## Crystals of space group I4_1/a that contain oxygen compared by band gap, lattice parameter a and effective electron mass

Each of the 6 crystals of space group I4_1/a that contain oxygen in the table has its band gap, lattice parameter a and effective electron mass listed, as calculated with PW91 in SIESTA.

| crystal | band gap (eV) | a (Å) | electron mass (mₑ) |
|---|---|---|---|
| BaAu2O4 | 1.3 | 6.50 | 2.37 |
| SrAu2O4 | 1.4 | 6.26 | 2.33 |
| CaAu2O4 | 1.5 | 6.06 | 2.25 |
| KIO4 | 1.8 | 5.78 | 0.75 |
| KBrO4 | 2.6 | 5.45 | 0.82 |
| KClO4 | 5.0 | 5.20 | 0.62 |

BaAu2O4 tops the table in lattice parameter a with 6.50 Å, while KClO4 comes last with 5.20 Å. Ranking the crystals by band gap gives the ranking by lattice parameter a turned upside down, with no crystal out of place. For the 3 crystals that contain potassium, the mean lattice parameter a is 5.48 Å. For all other crystals it is 6.27 Å. Replacing one element by its heavier group neighbours, as in CaAu2O4 6.06 Å, SrAu2O4 6.26 Å, BaAu2O4 6.50 Å, increases the lattice parameter a each time.